### Films that contain tin: calculated surface energy, mean nearest-neighbour distance and density of states near the Fermi level

The table below lists the surface energy, mean nearest-neighbour distance and density of states near the Fermi level of 15 films that contain tin, which I calculated with r2SCAN in the unnamed plane-wave code.

| crystal | crystal structure | film | surface energy (J/m²) | mean nearest-neighbour distance (Å) | DOS within 0.2 eV of the Fermi level (states/eV per atom) |
|---|---|---|---|---|---|
| Si2GeSnC2(100) | Imm2 | 9.3 Å | 1.64 | 2.0086 | 0.26 |
| LaNi2SiSn(100) | I4mm | 4.3 Å | 1.20 | 2.3898 | 0.61 |
| InAuSn(0001) | R-3m | 22.9 Å | 0.42 | 2.8520 | 0.38 |
| La2Ni2Sn(100) | P4/mbm | 11.2 Å | 1.09 | 2.6661 | 0.60 |
| Ni3Sn2(001) | Pnma | 4.1 Å | 1.24 | 2.4631 | 0.83 |
| Cu3Sn(0001) | P6_3/mmc | 4.3 Å | 1.04 | 2.5812 | 0.50 |
| Sr2SnBiP2(110) | P4mm | 9.4 Å | 0.42 | 2.6821 | 0.34 |
| LaGeSn(100) | I-4m2 | 6.5 Å | 0.84 | 2.8155 | 0.50 |
| NiPdSn4(101) | P4/mmm | 11.0 Å | 0.60 | 2.6776 | 0.48 |
| AuSn4(001) | Ccce | 13.0 Å | 0.46 | 2.7835 | 0.41 |
| Cu3AuSn4(10-10) | P-3m1 | 7.2 Å | 0.82 | 2.5723 | 0.50 |
| AuPdSn8(010) | C222 | 11.5 Å | 0.40 | 2.7802 | 0.41 |
| Ni3Sn3Bi(010) | Cm | 10.2 Å | 0.98 | 2.5727 | 0.55 |
| SiSn2Pb(010) | P2_1/m | 6.7 Å | 0.65 | 2.7010 | 0.38 |
| CoSn2(101) | I4/mcm | 10.2 Å | 0.78 | 2.6084 | 0.68 |

Sorting the table by mean nearest-neighbour distance puts most crystals in roughly the reverse order by surface energy, so a larger mean nearest-neighbour distance usually means a lower surface energy. I find that La2Ni2Sn(100) and Cu3AuSn4(10-10) break the tendency. La2Ni2Sn(100) has the larger mean nearest-neighbour distance (2.6661 Å to 2.5723 Å), while its surface energy, 1.09 J/m², is higher than that of Cu3AuSn4(10-10), 0.82 J/m². LaGeSn(100) and Sr2SnBiP2(110) do not follow the tendency either. With 2.8155 Å against 2.6821 Å, LaGeSn(100) has the larger mean nearest-neighbour distance, but its surface energy is higher, at 0.84 J/m² compared with 0.42 J/m² for Sr2SnBiP2(110). Si2GeSnC2(100) has the highest surface energy in the table, at 1.64 J/m², and AuPdSn8(010) the lowest surface energy, at 0.40 J/m².